For 9 crystals that contain molybdenum, the volume per atom and net spin moment per atom given below were computed with VASP at the PBE+D3(BJ) level. The mean atomic mass listed in the table is derived from the composition rather than from the calculations.

```
crystal       structure  mean atomic mass (u)  volume per atom (Å³)  net moment per atom (μB)
VW2MoS8            P3m1                    64                 17.13                       0.1
ReWMo2S8           P3m1                    68                 17.22                       0.0
Ti2VMoS8           P3m1                    42                 17.57                       0.1
VMo2SnS8          P-6m2                    52                 18.17                       0.1
MoSbF             P-6m2                    79                 18.19                       0.3
HfReWMoSe8         Pmm2                   106                 20.43                       0.0
Nb2Mo2Te3Se5       P3m1                    96                 22.06                       0.1
VMoTe3S            P3m1                    94                 22.07                       0.1
MoBr3          P6_3/mcm                    84                 27.99                       0.5
```

Crystals with a higher mean atomic mass tend to have a larger volume per atom. One departure from the trend concerns HfReWMoSe8 and MoBr3: the mean atomic mass of HfReWMoSe8 is higher (106 u versus 84 u), yet its volume per atom (20.43 Å³) is smaller than that of MoBr3 (27.99 Å³). Separating the 5 crystals that contain sulfur from the rest gives mean volume per atom values of 18.43 Å³ and 22.17 Å³, respectively.